The table below lists the shear modulus, lattice parameter c and Poisson's ratio of 10 crystals of space group P-4m2 that contain molybdenum, all calculated with MACE-MPA-0 in MACE.

| crystal | shear modulus (GPa) | c (Å) | Poisson's ratio |
|---|---|---|---|
| NiPd2MoGe2 | 25.97 | 6.566 | 0.416 |
| ReW6Mo | 89.76 | 5.015 | 0.367 |
| NbIr2Mo5 | 81.66 | 5.037 | 0.340 |
| Nb2Co8CuMo | 77.77 | 6.678 | 0.332 |
| CrMo5Si2 | 115.24 | 4.815 | 0.312 |
| TiCo3Ru3Mo | 101.75 | 7.394 | 0.305 |
| MoSiC2 | 68.87 | 4.806 | 0.305 |
| TiCo3Rh3Mo | 116.16 | 7.463 | 0.286 |
| TiCo3Ir3Mo | 142.13 | 7.478 | 0.276 |
| Co4Ni3Mo | 113.71 | 7.140 | 0.275 |

Broadly speaking, the Poisson's ratio falls as the shear modulus rises, though there are some exceptions. ReW6Mo and MoSiC2 are a case where the tendency fails, since ReW6Mo has the higher shear modulus (89.76 GPa compared with 68.87 GPa) but a Poisson's ratio that is higher (0.367 compared with 0.305). For the 5 crystals that contain cobalt, the average Poisson's ratio comes to 0.295, against 0.348 for the remaining crystals.